I calculated the band gap and net spin moment per atom of 13 crystals that contain sulfur with r2SCAN+rVV10 in the unnamed plane-wave code, and the table below lists the results. Mean atomic masses follow from the formulas alone.

```
crystal       structure  band gap (eV)  net moment per atom (μB)  mean atomic mass (u)
VS2            P6_3/mmc           0.00                       0.3                  38.4
CrAl3Cd2S8         R-3m           1.80                       0.2                  43.9
Ni3SO6               R3           1.62                       0.6                  30.4
Cr3AlCd2S8         R-3m           1.48                       0.6                  47.4
ZnCoS2            P-4m2           1.18                       0.0                  47.1
MnCr2S4          spinel           1.07                       1.6                  41.0
MnCdCu4Sn2S8       Amm2           0.24                       0.3                  57.2
NbReS4            P-6m2           0.00                       0.1                  67.9
MnS2               R-3m           0.46                       1.0                  39.7
CrAlCdS4           Imma           1.67                       0.4                  45.7
MgMnS2            P-4m2           2.91                       0.0                  35.8
Cr2CdS4          spinel           1.28                       0.9                  49.2
TiVMo2S8            P-1           0.00                       0.1                  45.6
```

I checked whether the net spin moment per atom tracks the mean atomic mass, and in this set it does not in any clear way.